Mean nearest-neighbour distance, density of states near the Fermi level and work function for a set of sheets that contain molybdenum

Here are the mean nearest-neighbour distance, density of states near the Fermi level and work function for 6 sheets that contain molybdenum. All values were calculated with WC, using SIESTA 5.4.2.

| crystal | mean nearest-neighbour distance (Å) | DOS within 0.2 eV of the Fermi level (states/eV per atom) | work function (eV) |
|---|---|---|---|
| NbWMoS6 | 2.4169 | 0.36 | 5.9 |
| NbMoS4 | 2.4248 | 0.50 | 6.1 |
| ZrTaMoSe6 | 2.6034 | 0.52 | 5.1 |
| VMoS4 | 2.3622 | 0.54 | 5.9 |
| ZrTaMoTe6 | 2.7901 | 0.61 | 4.7 |
| VMoTe4 | 2.7004 | 0.73 | 4.9 |

The density of states near the Fermi level ranges from 0.36 states/eV per atom for NbWMoS6 to 0.73 states/eV per atom for VMoTe4. As a rule, a larger work function goes with a lower density of states near the Fermi level in this table, with some exceptions. Compare NbMoS4 and NbWMoS6: the work function is larger for NbMoS4 (6.1 eV, against 5.9 eV), but the density of states near the Fermi level is higher (0.50 states/eV per atom, against 0.36 states/eV per atom). The 3 crystals that contain sulfur have a mean density of states near the Fermi level of 0.47 states/eV per atom, the others one of 0.62 states/eV per atom.